Shear modulus, formation energy, bulk modulus and minimum optical phonon frequency calculated for crystals of space group C2/m

The following table contains calculated values of shear modulus, formation energy, bulk modulus and minimum optical phonon frequency for 15 crystals of space group C2/m. The calculations were carried out in SevenNet 0.13.0 with SevenNet-0.

| crystal | shear modulus (GPa) | formation energy (eV/atom) | bulk modulus (GPa) | min. optical phonon at Γ (cm⁻¹) |
|---|---|---|---|---|
| Co3Pd2 | 38.9 | 0.0696 | 169.4 | 106.7 |
| Co3NiIr2 | 69.8 | 0.0371 | 234.4 | 94.8 |
| Pb6S5O | 17.3 | -0.5716 | 38.2 | -108.0 |
| Pb6Se5O | 13.5 | -0.5825 | 26.5 | -99.2 |
| Hf6C5 | 111.6 | -0.9431 | 207.6 | 119.7 |
| Ti2NbN3 | 98.0 | -1.5117 | 265.2 | 60.7 |
| ZnSnO3 | 42.0 | -1.5626 | 114.9 | 69.6 |
| Zr6CN5 | 109.2 | -1.5951 | 242.2 | 131.1 |
| Y6ScAlN8 | 81.8 | -1.6044 | 161.2 | 27.4 |
| Zn4SiSnO8 | 55.9 | -1.7088 | 156.3 | 75.0 |
| HfRuPb2O6 | 59.3 | -1.7676 | 166.8 | 22.7 |
| Sc7AlN8 | 106.1 | -1.8405 | 192.2 | 131.2 |
| Ge2OF5 | 23.4 | -2.1385 | 64.2 | -71.0 |
| La2YCu3O6 | 24.9 | -2.3727 | 102.0 | 65.6 |
| Sr2ZrNbO6 | 56.6 | -3.0044 | 149.9 | 64.7 |

Of all crystals in the table, Sc7AlN8 has the highest minimum optical phonon frequency, 131.2 cm⁻¹, while Pb6S5O has the lowest minimum optical phonon frequency, -108.0 cm⁻¹. In general, the minimum optical phonon frequency tends to be higher where the bulk modulus is higher. This is a tendency, not a strict rule. Not all crystals follow the trend, as Ti2NbN3 and Co3Pd2 show. The bulk modulus is higher for Ti2NbN3 (265.2 GPa versus 169.4 GPa), but the minimum optical phonon frequency of Ti2NbN3, 60.7 cm⁻¹, is lower than that of Co3Pd2, 106.7 cm⁻¹. The table can be split into the 3 crystals that contain lead and the rest. The mean minimum optical phonon frequency is -61.5 cm⁻¹ for the first group and 73.0 cm⁻¹ for the second. In the table of phonon frequencies, a negative value is used to stand for an imaginary frequency. Such a frequency indicates that the structure is not stable in this form.